Listed below are 8 crystals of three elements together with their band gap and volume per atom. These values were obtained from PBE0-1/3 calculations in the unnamed code.

```
crystal           band gap (eV)  volume per atom (Å³)
In5Sb3P2 (R3m)            0.901                 30.68
Ga5Sb3P2 (R3m)            1.176                 25.06
InCuSe2 (I-42d)           2.147                 24.71
Al5Sb3P2 (R3m)            2.194                 25.37
CuInS2 (I-42d)            2.699                 21.44
Cu2SiS3 (Cmc2_1)          3.901                 17.84
Mg2NiO3 (Immm)            7.240                  9.11
Lu2Si2O7 (C2/m)           8.112                 12.53
```

The data indicate that band gap and volume per atom tend to move in opposite directions. A larger band gap is mostly accompanied by a smaller volume per atom. This does not hold for Al5Sb3P2 and Ga5Sb3P2. The band gap is 2.194 eV for Al5Sb3P2 and 1.176 eV for Ga5Sb3P2, whereas the volume per atom is 25.37 Å³ for Al5Sb3P2 and 25.06 Å³ for Ga5Sb3P2, so that the volume per atom of Al5Sb3P2 is larger.